# Chlorine-doped crystals: substitution energy, change in volume per atom and distance to the site's neighbours

Each row is one of 14 chlorine-doped crystals, with its calculated substitution energy, change in volume per atom and distance to the site's neighbours. The method was PET-OMat-S, and the program was UPET 0.3.1.

| crystal | crystal structure | defect | substitution energy (eV) | change in volume (%) | mean distance to neighbours (Å) |
|---|---|---|---|---|---|
| GeSnSb2Te5 | Cm | Cl-doped, cell of 36 atoms | -1.17 | 0.354 | 3.163 |
| CdHg2Se2S | Cmc2_1 | Cl-doped, cell of 36 atoms | -0.86 | 1.556 | 2.940 |
| CdHgS2 | P3m1 | Cl-doped, cell of 36 atoms | -0.83 | 1.166 | 2.917 |
| Sn2SeS3 | R-3m | Cl-doped, cell of 24 atoms | -0.81 | 1.325 | 2.823 |
| MgZnCd3Te5 | R3m | Cl-doped, cell of 30 atoms | -0.55 | 0.265 | 2.983 |
| MgHgS2 | R3m | Cl-doped, cell of 28 atoms | -0.52 | 1.840 | 2.823 |
| NaBr | rock salt | Cl-doped, cell of 32 atoms | -0.48 | -0.887 | 2.936 |
| Sn3Te2Se | P-3m1 | Cl-doped, cell of 24 atoms | -0.31 | 1.128 | 3.146 |
| NaCrS2 | R-3m | Cl-doped, −3% biaxial strain in the (0001) plane, cell of 28 atoms | -0.27 | -0.001 | 2.547 |
| Ti5S8 | C2/m | Cl-doped, cell of 26 atoms | -0.13 | 0.986 | 2.630 |
| CuAsS | Pnma | Cl-doped, cell of 24 atoms | 0.15 | 1.939 | 2.558 |
| Zn4SeS3 | Amm2 | Cl-doped, cell of 32 atoms | 0.21 | -0.071 | 2.590 |
| Zn2CdS3 | R3 | Cl-doped, cell of 24 atoms | 0.60 | 2.241 | 2.698 |
| CoSbS | P2_13 | Cl-doped, cell of 24 atoms | 0.62 | 1.112 | 2.494 |

Sort the rows by distance to the site's neighbours, and the substitution energy mostly falls. Cl-doped Sn3Te2Se and Cl-doped CdHgS2 go against this. Cl-doped Sn3Te2Se has the larger distance to the site's neighbours (3.146 Å against 2.917 Å) but the higher substitution energy (-0.31 eV against -0.83 eV). The highest substitution energy belongs to Cl-doped CoSbS (0.62 eV), and the lowest substitution energy to Cl-doped GeSnSb2Te5 (-1.17 eV). The defects are neutral. Their energies are for atoms exchanged with the pure elements.